We calculated the minimum direct gap, maximum zone-centre phonon frequency without LO shift and c-axis phonon-limited electron mobility at 300 K of 6 crystals of space group R3m with r2SCAN, using VASP, and collect the results in the table below. Mobilities combine HSE06 bands (VASP) with GGA electron–phonon couplings (Quantum ESPRESSO).

| crystal | minimum direct gap (eV) | max. phonon at Γ, no LO shift (cm⁻¹) | c-axis phonon-limited electron mobility at 300 K (cm²/(V s)) |
|---|---|---|---|
| MgGaInO4 | 2.85 | 672 | 210 |
| MgCdO2 | 1.18 | 577 | 225 |
| Al2SbP | 0.84 | 419 | 718 |
| Ga2AsP | 1.45 | 357 | 1145 |
| InCdPS | 1.15 | 316 | 1174 |
| AlCdSbSe | 0.88 | 343 | 1330 |

With a c-axis phonon-limited electron mobility at 300 K of 1330 cm²/(V s), AlCdSbSe stands at the upper end of the range, while MgGaInO4, at 210 cm²/(V s), marks the lower end. For the majority of entries, a crystal whose c-axis phonon-limited electron mobility at 300 K is higher than that of another has a lower maximum zone-centre phonon frequency without LO shift.

This trend is not without exceptions. AlCdSbSe has a higher c-axis phonon-limited electron mobility at 300 K than InCdPS (1330 cm²/(V s) against 1174 cm²/(V s)), yet its maximum zone-centre phonon frequency without LO shift is higher (343 cm⁻¹ against 316 cm⁻¹). A mean c-axis phonon-limited electron mobility at 300 K of 1012 cm²/(V s) is found for the 3 crystals that contain phosphorus, and one of 588 cm²/(V s) for all others.